### Minimum optical phonon frequency and lattice parameter a of crystals of space group Cmmm that contain tantalum

Each row of the table is one of 12 crystals of space group Cmmm that contain tantalum. The columns give the minimum optical phonon frequency and lattice parameter a from EAM calculations. LAMMPS 22 Jul 2025 was used for all of them.

```
crystal,min. optical phonon at Γ (cm⁻¹),a (Å)
Ta5Mo,69.74,4.62
TiTaMo4,119.32,4.50
ZrTa,75.22,3.42
TiTa,73.65,3.25
TaMo,120.89,3.22
TaW,100.83,3.21
TaW3,78.12,3.18
Ti2TaMo3,48.39,3.18
TaW4Mo3,48.04,3.17
TaW7,45.40,3.17
Ti3TaW4,26.40,3.17
TaAg,44.81,3.10
```

Crystals with a higher minimum optical phonon frequency mostly have a larger lattice parameter a as well. This is a tendency, not a strict rule. An exception appears with TaMo and Ta5Mo. Of the two, TaMo has the higher minimum optical phonon frequency: 120.89 cm⁻¹ versus 69.74 cm⁻¹. Its lattice parameter a, however, is smaller: 3.22 Å versus 4.62 Å. Split the table into two groups. The 5 crystals that contain molybdenum average 3.74 Å in lattice parameter a. The rest average 3.21 Å.